This table gives the maximum gap near the Fermi level, change in volume per atom and distance to the site's neighbours of 10 gallium-doped crystals that contain oxygen. The figures were calculated, using PBE within VASP.

| crystal | crystal structure | defect | max. gap near the Fermi level (eV) | change in volume (%) | mean distance to neighbours (Å) |
|---|---|---|---|---|---|
| CaPtB2O6 | R-3 | Ga-doped, cell of 40 atoms | 2.22 | −0.72 | 2.02 |
| Mg2ZnO3 | P-6m2 | Ga-doped, cell of 36 atoms | 1.67 | 0.87 | 2.00 |
| MgZn4O5 | Cm | Ga-doped, cell of 30 atoms | 0.98 | 0.78 | 1.91 |
| Mg3Zn2O5 | C2/m | Ga-doped, cell of 30 atoms | 2.29 | 1.78 | 2.12 |
| AlCuO2 | P6_3/mmc | Ga-doped, cell of 32 atoms | 1.69 | 1.45 | 1.99 |
| MgZn5O6 | Cm | Ga-doped, cell of 24 atoms | 0.89 | 1.01 | 1.92 |
| ScZnInO4 | Imma | Ga-doped, cell of 28 atoms | 2.06 | −1.39 | 2.07 |
| ZnIn2GeO6 | R-3 | Ga-doped, cell of 40 atoms | 1.21 | 0.69 | 2.01 |
| MgZnO2 | P3m1 | Ga-doped, cell of 32 atoms | 1.30 | 0.84 | 1.92 |
| GeSn3O8 | Pmmm | Ga-doped, cell of 24 atoms | 0.78 | −2.01 | 2.00 |

Of the crystals listed, Ga-doped Mg3Zn2O5 has the largest distance to the site's neighbours (2.12 Å) and Ga-doped MgZn4O5 the smallest (1.91 Å). The maximum gap near the Fermi level and the distance to the site's neighbours tend to rise together: a larger maximum gap near the Fermi level mostly goes with a larger distance to the site's neighbours. The trend does not hold for Ga-doped AlCuO2 and Ga-doped ZnIn2GeO6. Although the maximum gap near the Fermi level of Ga-doped AlCuO2 is larger (1.69 eV against 1.21 eV), its distance to the site's neighbours of 1.99 Å is smaller than the 2.01 Å of Ga-doped ZnIn2GeO6.